## Computed minimum direct gaps for crystals that contain oxygen

We calculated the minimum direct gaps of 6 crystals that contain oxygen with r2SCAN50, using VASP, and list them in the following table. The geometries come from a prior relaxation with r2SCAN. The mean atomic mass is taken from the formulas. It is not an output of the calculations.

```
crystal,structure,minimum direct gap (eV),mean atomic mass (u)
Bi2TeO6,Cmce,5.77,71
MgCd2O3,P-3m1,5.23,50
ZnMoO4,I4_1/a,6.55,38
MgZn2O3,P-3m1,7.28,34
CaMoO4,I4_1/a,8.16,33
MgGeO3,Cmcm,8.37,29
```

The minimum direct gap is usually smaller where the mean atomic mass is higher. Compared with MgCd2O3, Bi2TeO6 has a higher mean atomic mass (71 u versus 50 u) and yet a larger minimum direct gap (5.77 eV versus 5.23 eV). MgGeO3 has the largest minimum direct gap (8.37 eV) and MgCd2O3 the smallest minimum direct gap (5.23 eV).